Listed below are 6 point defects in crystals that contain aluminium, each with its distance to the site's neighbours, maximum gap near the Fermi level and maximum atomic spin moment as calculated with PBE in VASP 6.6.1.

| crystal | crystal structure | defect | mean distance to neighbours (Å) | max. gap near the Fermi level (eV) | max. spin moment of an atom (μB) |
|---|---|---|---|---|---|
| AlGaO3 | C2/m | 8.33% N | 2.02 | 2.1 | 0.5 |
| HfAl2CdO6 | P-3m1 | Ag-doped, cell of 40 atoms | 2.34 | 0.8 | 0.4 |
| AlBO3 | R-3c | 4.17% P | 1.80 | 2.0 | 0.4 |
| BaTiAl2O6 | R-3 | Ge-doped, cell of 40 atoms | 1.95 | 3.0 | 0.3 |
| AlCuO2 | R-3m | Cd-doped, cell of 28 atoms | 2.24 | 1.7 | 0.1 |
| Al2SeS | – | Br-doped, sheet, cell of 36 atoms | 2.63 | 1.9 | 0.0 |

In general, a larger maximum gap near the Fermi level goes with a smaller distance to the site's neighbours, though not in every case. For AlGaO3 with 8.33% N, the maximum gap near the Fermi level of 2.1 eV exceeds the 2.0 eV of AlBO3 with 4.17% P, yet its distance to the site's neighbours is larger, 2.02 Å against 1.80 Å, contrary to the trend. At the top of the range in distance to the site's neighbours stands Br-doped Al2SeS with 2.63 Å, while AlBO3 with 4.17% P, with 1.80 Å, sits at the bottom.